## Crystals with the hcp structure compared by bulk modulus, lattice parameter c and volume per atom

This table covers 6 crystals with the hcp structure. Its columns give the bulk modulus, lattice parameter c and volume per atom, computed with GFN1-xTB using tblite.

```
crystal  bulk modulus (GPa)  c (Å)  volume per atom (Å³)
Ag                    113.2  4.922                 18.91
Ti                    152.5  4.836                 18.30
Pd                    149.2  4.804                 15.87
Ir                    208.2  4.679                 15.40
Rh                    191.4  4.516                 14.38
Ru                    215.0  4.351                 14.05
```

In this table the order by lattice parameter c is the order by volume per atom. There is no exception. In the table, Ag has the largest volume per atom. That value is 18.91 Å³. At the other end sits Ru, with 14.05 Å³.